How crystals that contain zirconium differ in formation energy and mean nearest-neighbour distance

For 17 crystals that contain zirconium, the formation energy and mean nearest-neighbour distance shown below come from calculations with MACE-MPA-0, run in MACE. The column for mean atomic mass is the exception here: it is read off the formula, not computed. Some of these crystals exist only on paper, and calculations of this kind cannot show which of them can be made.

| crystal | mean atomic mass (u) | formation energy (eV/atom) | mean nearest-neighbour distance (Å) |
|---|---|---|---|
| La2Zr2O7 (Fd-3m) | 52.02 | -3.643 | 2.189 |
| Zr3Hf2O10 (R-3m) | 52.71 | -3.535 | 2.205 |
| ZrHfTiSiO8 (I-4) | 39.47 | -3.313 | 1.831 |
| Zr2HfTi2O10 (R-3m) | 41.11 | -3.273 | 2.124 |
| Sr2ZrGeO6 (Amm2) | 43.51 | -2.853 | 2.054 |
| ZrHfSi2O8 (Amm2) | 37.82 | -2.783 | 1.865 |
| Zr3SnPb2O9 (P-3m1) | 63.38 | -2.509 | 2.209 |
| ZrHf4N5 (R-3m) | 87.52 | -1.807 | 2.260 |
| Zr2CN (P4/nmm) | 52.12 | -1.347 | 2.296 |
| ZrAs (P6_3/mmc) | 83.07 | -1.153 | 2.713 |
| Zr4O (Pm-3m) | 76.18 | -1.130 | 2.469 |
| ZrHfCoP (P-1) | 89.91 | -0.945 | 2.477 |
| ZrTaC2 (Fd-3m) | 74.05 | -0.827 | 2.269 |
| Zr2Ti2MoC5 (R3m) | 43.42 | -0.649 | 2.226 |
| ZrHfSi4 (Amm2) | 63.68 | -0.622 | 2.572 |
| Zr3Si (P4_2/n) | 75.44 | -0.562 | 2.758 |
| ZrHf2NbSi4 (Pmmm) | 81.68 | -0.438 | 2.680 |

ZrHf2NbSi4 tops the list for formation energy with -0.438 eV/atom, while La2Zr2O7 comes last with -3.643 eV/atom. As a rule, formation energy and mean nearest-neighbour distance rise together in this table. ZrHfSi2O8 and Zr3Hf2O10 go against this tendency. ZrHfSi2O8 has the higher formation energy (-2.783 eV/atom against -3.535 eV/atom), yet its mean nearest-neighbour distance is smaller than that of Zr3Hf2O10: 1.865 Å compared with 2.205 Å. Likewise, the formation energy of Zr2Ti2MoC5 is higher than that of ZrAs, -0.649 eV/atom compared with -1.153 eV/atom, and still its mean nearest-neighbour distance is smaller: 2.226 Å for Zr2Ti2MoC5, 2.713 Å for ZrAs.